Listed here are the degree of spin polarisation near the Fermi level, density of states near the Fermi level, net spin moment per atom and Fermi velocity of 11 crystals of two elements. Each value was computed with WC in SIESTA 5.4.2. The structures were relaxed with PBEsol before these calculations.

```
crystal  structure  degree of spin polarisation (%)  DOS within 0.2 eV of the Fermi level (states/eV per atom)  net moment per atom (μB)  mean Fermi velocity (×10⁵ m/s)
Ni3Pd         Pmmm                            79.86                                                        1.6                     0.571                           2.232
Co2Ag       P4/mmm                            81.39                                                        1.8                     1.234                           2.251
Co2Pd       P4/mmm                            84.57                                                        1.8                     1.417                           2.305
CrN      rock salt                            66.34                                                        1.2                     1.083                           2.347
Co2Cu       P4/mmm                            81.05                                                        1.4                     1.178                           2.547
FeNi3         R-3m                            69.03                                                        1.2                     1.103                           2.777
CoCu        P4/nmm                            59.24                                                        0.9                     0.734                           3.119
Co3Pd         Imm2                            68.95                                                        0.9                     1.379                           3.371
Fe3Pd         Immm                            63.15                                                        0.8                     2.136                           3.468
FeNi2       I4/mmm                            56.66                                                        0.8                     1.285                           3.828
FeNi        P4/mmm                            41.15                                                        0.6                     1.629                           4.711
```

- Crystals with a higher Fermi velocity mostly have a lower density of states near the Fermi level.
- One exception is Co2Pd against Ni3Pd. Co2Pd has the higher Fermi velocity (2.305 ×10⁵ m/s against 2.232 ×10⁵ m/s), but its density of states near the Fermi level is higher: 1.8 states/eV per atom against 1.6 states/eV per atom.
- The Fermi velocity of Co2Pd (2.305 ×10⁵ m/s) is close to that of CrN (2.347 ×10⁵ m/s). The density of states near the Fermi level, though, is 1.8 states/eV per atom for Co2Pd and 1.2 states/eV per atom for CrN.